For 12 crystals that contain chromium, we calculated the volume per atom and Poisson's ratio with PET-OMat-S in UPET, and the results are collected below.

```
crystal            volume per atom (Å³)  Poisson's ratio
Ta4Cr3RuN4 (I4mm)                  11.5           0.2965
ZrCr2N3 (P-3m1)                     9.9           0.2141
TiCrAlC (P-3m1)                    12.5           0.1947
TaNbCrMoC2 (P3m1)                  12.7           0.3036
CrRuN2 (P3m1)                      11.0           0.4240
NbCrMo2N4 (P2/m)                    9.9           0.2386
CrMoSi2 (P2_1)                     13.4           0.2782
MnCrSeS (P3m1)                     16.6           0.2298
TiCr3N4 (Pm-3m)                     9.0           0.2994
Mn2CrSn (Heusler)                  14.0           0.0888
CrFe3 (P-6m2)                      10.6           0.2774
ZrCr2MoN4 (P3m1)                   10.0           0.2308
```

The Poisson's ratio ranges from 0.0888 for Mn2CrSn up to 0.4240 for CrRuN2. There is no clear trend linking the volume per atom to the Poisson's ratio in this set.